Here we summarize PBE calculations in CP2K 2026.2 of the mean nearest-neighbour distance and Fermi velocity for 13 crystals that contain aluminium.

```
crystal      structure  mean nearest-neighbour distance (Å)  mean Fermi velocity (×10⁵ m/s)
Al2Au     antifluorite                               2.6180                           10.80
AlAg              C2/m                               2.7898                            9.59
Al2CuPt           P2/m                               2.6263                            7.30
AlWN2            P-3m1                               2.0672                            7.20
Li3Al           I4/mmm                               2.8588                            6.97
AlIr              R-3m                               2.6221                            6.81
Al3Ni             C2/m                               2.5942                            6.41
AlGaFePd          P4mm                               2.5336                            5.21
ScAl         CsCl type                               2.9257                            4.65
TiAl3             Cmmm                               2.7463                            4.48
TaAl             P-3m1                               2.8264                            4.24
NbAlCoRh          P4mm                               2.5540                            4.14
AlFe3            Fm-3m                               2.5006                            2.63
```

Across the table, the mean nearest-neighbour distance does not follow the Fermi velocity in any obvious way. A similar Fermi velocity does not mean a similar mean nearest-neighbour distance. For Al2CuPt and AlWN2 the Fermi velocity is 7.30 ×10⁵ m/s and 7.20 ×10⁵ m/s, but the mean nearest-neighbour distance is 2.6263 Å and 2.0672 Å.